The table lists the electron affinity, ionisation energy and band gap of 10 sheets that contain iodine, calculated with HSE06 in VASP. All calculations use structures previously relaxed with PBE+D3(BJ).

\begin{tabular}{lrrrr}
\hline
crystal & form & electron affinity (eV) & ionisation energy (eV) & band gap (eV) \\
\hline
SrIF & single layer & 1.750 & 7.4 & 5.7 \\
LaIO & single layer & 2.415 & 7.2 & 4.8 \\
MgI2 & parallel, I over I & 2.503 & 7.0 & 4.5 \\
CuI & 3 layers & 2.588 & 5.6 & 3.0 \\
CdPbI4 & single layer & 3.495 & 6.7 & 3.2 \\
AgI & 3 layers & 3.611 & 6.1 & 2.5 \\
CdI2 & 3 layers & 3.640 & 6.9 & 3.3 \\
PbI2 & 4 layers & 3.645 & 6.7 & 3.0 \\
SbI3 & single layer & 3.781 & 6.6 & 2.8 \\
NbIBrO & 2 layers & 4.219 & 6.0 & 1.8 \\
\hline
\end{tabular}

The ionisation energy ranges from 5.6 eV for CuI to 7.4 eV for SrIF. A higher ionisation energy mostly goes with a larger band gap in these crystals. A deviation: AgI has ionisation energy 6.1 eV and band gap 2.5 eV, while CuI has ionisation energy 5.6 eV and band gap 3.0 eV. Although the ionisation energy of AgI is higher, its band gap is smaller.